## Electron affinity, band gap and ionisation energy in films with (100) faces

Here are 10 films with (100) faces, each with its electron affinity, band gap and ionisation energy as calculated by PBE. The calculations were run in Quantum ESPRESSO. These calculations start from structures that had already been relaxed, using PBEsol rather than the method applied here.

| crystal | crystal structure | film | electron affinity (eV) | band gap (eV) | ionisation energy (eV) |
|---|---|---|---|---|---|
| SiO2(100) | P4_32_12 | 7.6 Å | 2.30 | 5.7 | 8.0 |
| ZrO2(100) | Pca2_1 | 10.5 Å | 3.72 | 3.6 | 7.3 |
| HfO2(100) | I4_1/amd | 7.9 Å | 2.30 | 4.4 | 6.7 |
| GaAlN2(100) | Pmn2_1 | 9.4 Å | 3.40 | 2.5 | 5.9 |
| Hf2SeO3(100) | – | 10 Å, Se at the surface | 4.75 | 0.9 | 5.6 |
| BaSeO3(100) | P2_1/m | 8.9 Å | 0.95 | 4.0 | 5.0 |
| Bi2SO2(100) | I4/mmm | 3.8 Å | 3.25 | 1.7 | 5.0 |
| Al3BiAs2(100) | I-4m2 | 4.2 Å | 3.55 | 1.0 | 4.6 |
| Pb5TeSe4(100) | C2/m | 12.6 Å | 3.87 | 0.7 | 4.6 |
| SiGe(100) | Pmma | 9.8 Å, H-capped | 3.44 | 1.1 | 4.5 |

The electron affinity ranges from 0.95 eV for BaSeO3(100) up to 4.75 eV for Hf2SeO3(100). On the whole, the electron affinity and the band gap move in opposite directions: where the electron affinity is larger, the band gap is usually smaller. Compare ZrO2(100) and Bi2SO2(100): the electron affinity is larger for ZrO2(100) (3.72 eV, against 3.25 eV), while the band gap is larger (3.6 eV, against 1.7 eV).